A table of computed ionisation energy, band gap and electron affinity for films with (10-10) faces

The table lists 11 films with (10-10) faces with their ionisation energy, band gap and electron affinity. We calculated these values with PBEsol, using GPAW. Structural relaxation preceded these calculations and used r2SCAN.

```
crystal	crystal structure	film	ionisation energy (eV)	band gap (eV)	electron affinity (eV)
KBiS2(10-10)	R-3m	7.2 Å	4.40	0.16	4.2
MgCd5SeS5(10-10)	P31m	6.2 Å	6.19	2.15	4.0
SiC(10-10)	P6_3mc	5.4 Å, H-capped	4.99	3.16	1.8
ZnSe(10-10)	wurtzite	13.8 Å	5.70	1.60	4.1
ZnHgS2(10-10)	P6_3mc	3.4 Å	5.50	1.41	4.1
BN(10-10)	wurtzite	4.4 Å	5.74	4.38	1.4
Cd3TeSe2(10-10)	P6_3mc	11.4 Å	5.39	0.91	4.5
CsCdBr3(10-10)	P6_3/mmc	19.8 Å	5.81	2.93	2.9
KAlMo2O8(10-10)	P-3m1	9.7 Å	6.35	0.48	5.9
ZnO(10-10)	wurtzite	11.4 Å	5.82	0.86	5.0
HgSe(10-10)	P3_121	9.8 Å	5.83	1.24	4.6
```

The electron affinity reaches its maximum of 5.9 eV for KAlMo2O8(10-10). Its minimum, 1.4 eV, belongs to BN(10-10). A larger band gap usually goes with a smaller electron affinity in this set. ZnO(10-10) and KBiS2(10-10) run against this trend. ZnO(10-10) has the larger band gap (0.86 eV against 0.16 eV). Yet its electron affinity is larger (5.0 eV against 4.2 eV).